This table lists the volume per atom and formation energy of 7 crystals of four elements, calculated with PBEsol in GPAW 26.7.0. The mean atomic mass column comes straight from the chemical formula, not from the calculations.

| crystal | volume per atom (Å³) | formation energy (eV/atom) | mean atomic mass (u) |
|---|---|---|---|
| GeSnSe2S2 (C2) | 27.035 | -0.2947 | 68.9 |
| Hf5Ge3PbC3 (P3m1) | 19.743 | -0.0205 | 112.8 |
| CoNiSi2Ge2 (P4mm) | 13.770 | -0.3784 | 53.2 |
| Al8NiCuIr2 (C222) | 14.940 | -0.4810 | 60.2 |
| CoNiSiGe (Pmc2_1) | 12.311 | -0.4714 | 54.6 |
| Pd2Pt2Si3Ge (Pm) | 15.084 | -0.6269 | 95.0 |
| Sc2SnPbO6 (R3) | 12.905 | -2.4943 | 51.2 |

There is a general tendency here: the mean atomic mass is mostly higher where the volume per atom is larger. GeSnSe2S2 doesn't follow this tendency: its volume per atom is larger than that of Hf5Ge3PbC3 (27.035 Å³ against 19.743 Å³), yet its mean atomic mass is lower (68.9 u against 112.8 u).